**Calculated change in volume per atom and distance to the site's neighbours for point defects in crystals that contain chromium**

Listed below are 10 point defects in crystals that contain chromium with their change in volume per atom and distance to the site's neighbours, all calculated in UPET with PET-OMat-S.

\begin{tabular}{lrrrr}
\hline
crystal & crystal structure & defect & change in volume (\%) & mean distance to neighbours (Å) \\
\hline
Cr3Fe3Ir2 & P-6m2 & Pt-doped, cell of 24 atoms & 1.8 & 2.6113 \\
ZrTi2CrN4 & Cm & Ru-doped, cell of 32 atoms & -0.1 & 2.1675 \\
Cr2CdS4 & spinel & 25\% Pt & 0.6 & 2.4375 \\
ZnCr2S4 & spinel & Sb-doped, cell of 28 atoms & 2.1 & 2.6036 \\
Cr2WP3 & P-6m2 & Fe-doped, cell of 24 atoms & -0.1 & 2.3253 \\
CrCuGe2O6 & R3 & Co-doped, cell of 40 atoms & 0.1 & 2.1370 \\
Cr2SiO4 & Fddd & B-doped, cell of 28 atoms & -4.9 & 1.5112 \\
NbCrN & P4/nmm & Ta-doped, cell of 24 atoms & -0.1 & 2.1760 \\
Cr4AlCuS8 & F-43m & Ni-doped, cell of 28 atoms & -1.1 & 2.3717 \\
CrCuS2 & R3m & Mn-doped, cell of 28 atoms & 0.4 & 2.5022 \\
\hline
\end{tabular}

As a rule, the change in volume per atom is larger where the distance to the site's neighbours is larger, with some exceptions. Ni-doped Cr4AlCuS8 has a larger distance to the site's neighbours than Co-doped CrCuGe2O6 (2.3717 Å against 2.1370 Å). Its change in volume per atom, at -1.1 %, is nevertheless smaller than the 0.1 % of Co-doped CrCuGe2O6. The largest distance to the site's neighbours is found for Pt-doped Cr3Fe3Ir2 and the smallest for B-doped Cr2SiO4, with 2.6113 Å and 1.5112 Å. The 4 crystals that contain sulfur have a mean distance to the site's neighbours of 2.4788 Å. The others average 2.1547 Å.